### Calculated mean nearest-neighbour distance, band gap and density of crystals of space group Cmc2_1 that contain nitrogen

The table lists mean nearest-neighbour distance, band gap and density for 12 crystals of space group Cmc2_1 that contain nitrogen, all calculated with PBEsol in the unnamed code.

| crystal | mean nearest-neighbour distance (Å) | band gap (eV) | density (g/cm³) |
|---|---|---|---|
| In3As2N | 2.328 | 0.0 | 6.113 |
| In3AsN2 | 2.247 | 0.0 | 6.591 |
| NbVN2 | 2.113 | 0.0 | 7.447 |
| Ga3SbN2 | 2.093 | 0.6 | 6.411 |
| RuMo2N3 | 2.089 | 0.0 | 9.518 |
| Sc2GaN3 | 2.003 | 0.9 | 4.491 |
| AlIn2N3 | 1.981 | 1.0 | 6.100 |
| Hf2GeN2O3 | 1.979 | 2.0 | 8.017 |
| Ge2N2O | 1.792 | 2.8 | 4.535 |
| B3As2N | 1.743 | 1.6 | 5.161 |
| Li2PNO2 | 1.701 | 5.7 | 2.632 |
| Si2N2O | 1.669 | 4.9 | 2.779 |

At the top of the range, RuMo2N3 reaches a density of 9.518 g/cm³. At the bottom stands Li2PNO2 with 2.632 g/cm³. On the whole, the crystals with a larger band gap are those with a lower density, with some exceptions. Compare Hf2GeN2O3 with In3As2N: Hf2GeN2O3 has the larger band gap, 2.0 eV against 0.0 eV, and still its density (8.017 g/cm³) is higher than that of In3As2N (6.113 g/cm³). For the 4 crystals that contain oxygen, the mean density comes to 4.491 g/cm³. The other crystals give a mean of 6.479 g/cm³.